Films with (001) faces: electron affinity, ionisation energy and band gap

For 17 films with (001) faces, I calculated the electron affinity, ionisation energy and band gap with HSE06@PBE, using GPAW 26.7.0. The values are collected below. These values refer to structures relaxed beforehand with PBE.

```
crystal      crystal structure              film  electron affinity (eV)  ionisation energy (eV)  band gap (eV)
PbTe(001)            rock salt            16.4 Å                   3.630                   4.847            1.2
ZnAs(001)                 Pbca             7.6 Å                   3.750                   5.141            1.4
PtSiS(001)               P2_13             5.8 Å                   4.570                   6.064            1.5
Si3Ge(001)                P2/m   6.8 Å, H-capped                   3.284                   5.005            1.7
Si(001)                   C2/m  11.1 Å, H-capped                   3.581                   5.375            1.8
SiGe4(001)                C2/m  11.0 Å, H-capped                   3.281                   5.112            1.8
ZnO(001)             rock salt            13.0 Å                   4.264                   6.622            2.4
SrTe2(001)                Pa-3             7.9 Å                   3.273                   5.641            2.4
ZnS2(001)                 Pa-3            12.0 Å                   3.340                   5.816            2.5
Ag2SO4(001)               Fddd            15.3 Å                   4.511                   7.434            2.9
GeO2(001)             P4_32_12             9.1 Å                   5.812                   9.496            3.7
GaBiO3(001)               C2/m             6.9 Å                   2.828                   6.546            3.7
BiAsO4(001)             I4_1/a             5.9 Å                   4.398                   8.293            3.9
Al2O3(001)                C2/m            16.5 Å                   3.323                   7.914            4.6
HfO2(001)                 Pbca            10.2 Å                   3.084                   8.428            5.3
KBr(001)             rock salt             6.7 Å                   1.421                   6.841            5.4
Na2SO4(001)               Fddd             6.2 Å                   2.047                   8.373            6.3
```

The ionisation energy and the band gap broadly rise together. Crystals with a higher ionisation energy mostly also have a larger band gap. This does not hold for GeO2(001) and KBr(001). Although the ionisation energy of GeO2(001) is higher (9.496 eV compared with 6.841 eV), its band gap is smaller (3.7 eV compared with 5.4 eV). With ionisation energies of 8.293 eV and 8.373 eV, BiAsO4(001) and Na2SO4(001) hardly differ in this respect, whereas their band gaps of 3.9 eV and 6.3 eV do.